# The volume per atom and density of crystals of space group P-3m1 that contain nitrogen as calculated

I used VASP 6.6.1 with PBE to calculate the volume per atom and density of 13 crystals of space group P-3m1 that contain nitrogen. The table collects the results. The mean atomic mass in the table is not a calculated result. It follows from the formula.

| crystal | volume per atom (Å³) | mean atomic mass (u) | density (g/cm³) |
|---|---|---|---|
| ScB2N3 | 7.4 | 18.1 | 4.07 |
| ScAl2N3 | 9.5 | 23.5 | 4.12 |
| ScAlN2 | 10.2 | 25.0 | 4.05 |
| InP2N3 | 11.5 | 36.5 | 5.28 |
| AlGa5N6 | 9.5 | 38.3 | 6.68 |
| MnCo2N2 | 8.8 | 40.2 | 7.61 |
| Ga3PN2 | 12.2 | 44.7 | 6.09 |
| LuSiN2 | 10.3 | 57.8 | 9.29 |
| Ge2SnN2 | 15.4 | 58.4 | 6.29 |
| ZnSn2N2 | 16.4 | 66.2 | 6.69 |
| SrWN2 | 13.2 | 74.9 | 9.45 |
| Cs3TlN2 | 46.3 | 105.2 | 3.77 |
| Hf7N | 20.0 | 157.9 | 13.13 |

- No crystal here has a volume per atom above that of Cs3TlN2 (46.3 Å³) or below that of ScB2N3 (7.4 Å³).
- I find that a larger volume per atom usually goes with a higher mean atomic mass here.
- One deviation concerns ScAlN2 and MnCo2N2: with 10.2 Å³ against 8.8 Å³, ScAlN2 has the larger volume per atom, yet its mean atomic mass, 25.0 u, is lower than the 40.2 u of MnCo2N2.